The table lists the formation energy, minimum direct gap and volume per atom of 11 crystals that contain caesium, calculated with r2SCAN in VASP 6.6.1.

```
crystal,structure,formation energy (eV/atom),minimum direct gap (eV),volume per atom (Å³)
CsLaSb2O7,P4/mmm,-2.16,0.817,15.8
Cs2GeF6,Fm-3m,-3.02,7.269,20.0
CsLuCdS3,Cmcm,-1.64,3.249,28.3
CsLiCl2,P4/nmm,-2.17,6.129,28.4
CsScSe2,R-3m,-1.84,2.411,29.4
Cs2PdPt2Se4,Fmmm,-0.86,0.995,29.9
Cs2LiVS4,Fddd,-1.43,1.887,31.3
CsCaBr3,P6_3/mmc,-2.34,4.814,38.0
CsSnI3,Cmcm,-1.20,2.051,45.6
Cs3BiBr6,Fm-3m,-1.66,3.850,48.1
CsAsI4,Cmmm,-0.76,1.199,50.4
```

Of all entries, the largest minimum direct gap belongs to Cs2GeF6 (7.269 eV) and the smallest minimum direct gap to CsLaSb2O7 (0.817 eV). As the minimum direct gap increases, the formation energy tends to decrease. Take CsSnI3 and CsLaSb2O7. The minimum direct gap of CsSnI3 is larger, 2.051 eV against 0.817 eV, but its formation energy, -1.20 eV/atom, is higher than that of CsLaSb2O7, -2.16 eV/atom.